### Band gaps of crystals that contain tellurium

The band gaps shown here for 17 crystals that contain tellurium were obtained by calculation, with HSE06 as the method and VASP as the program. The geometry of each crystal comes from an earlier relaxation with LDA. The mean atomic mass comes straight from the formula and is not an outcome of the calculations.

```
crystal               band gap (eV)  mean atomic mass (u)
GeSb2Te2Se2 (I-4m2)           0.000                104.18
CeTe (CsCl type)              0.000                133.86
TlTe (I4/mcm)                 0.000                165.99
Ag2Te (antifluorite)          0.000                114.45
AgAuHgSiTe4 (I-4)             0.360                130.49
Ge5Te4S (Cm)                  0.611                 90.56
Cd3HgTe3S (R3m)               1.198                119.08
Na2Cu2TeSe (P4mm)             1.399                 63.27
CeTeO (half-Heusler)          1.556                 94.57
ZnCd3Te2Se2 (Cmm2)            1.584                101.97
CdTe (zinc blende)            1.659                120.00
ZnCd3Te3Se (R3m)              1.674                108.05
Zn2TeSe (P3m1)                1.674                 84.33
K2Zn3TeN2 (P6/mmm)            1.804                 53.74
MgZnCdTe3 (Imm2)              2.317                 97.48
K2TeCl6 (Fm-3m)               3.063                 46.50
Tl2TeCl6 (Fm-3m)              3.090                 83.23
```

As a rule, though not a strict one, the crystals with a larger band gap are those with a lower mean atomic mass. CdTe does not fit this tendency: its band gap is larger than that of Ge5Te4S (1.659 eV against 0.611 eV), yet its mean atomic mass is higher (120.00 u against 90.56 u).